Computed volume per atom, maximum atomic spin moment and formation energy for crystals that contain zirconium

For 9 crystals that contain zirconium, the table lists volume per atom, maximum atomic spin moment and formation energy. These are calculated values, obtained with PBE in VASP 6.6.1. The mean atomic mass isn't a calculated result, of course: it follows directly from the formula.

```
crystal      structure  volume per atom (Å³)  max. spin moment of an atom (μB)  mean atomic mass (u)  formation energy (eV/atom)
ZrCrSi            Pnma                 15.58                              0.00                    57                      −0.604
ZrMnCr            Amm2                 14.79                              1.12                    66                      −0.109
Zr3Mn8Zn            Cm                 13.88                              1.84                    65                      −0.128
ZrHf2Ga6Co2       Pmmn                 16.06                              0.68                    89                      −0.445
ZrMn6Al6          Immm                 14.02                              1.70                    45                      −0.267
Zr10Cr3Ge         Ama2                 20.57                              1.78                    81                      −0.015
ZrTi2Ni9          R-3m                 12.15                              0.00                    60                      −0.463
Zr2GaNi3      P6_3/mmc                 14.68                              0.00                    71                      −0.518
ZrCoSi            Pnma                 14.83                              0.00                    59                      −0.870
```

The table suggests that the maximum atomic spin moment tends to be larger in crystals whose formation energy is higher, at least as a rule. The trend breaks down for ZrMnCr and Zr3Mn8Zn. Although ZrMnCr has the higher formation energy of the two (−0.109 eV/atom and −0.128 eV/atom), its maximum atomic spin moment is smaller than that of Zr3Mn8Zn (1.12 μB and 1.84 μB). Averaged over the 3 crystals that contain manganese, the maximum atomic spin moment is 1.55 μB. For the others it is 0.41 μB.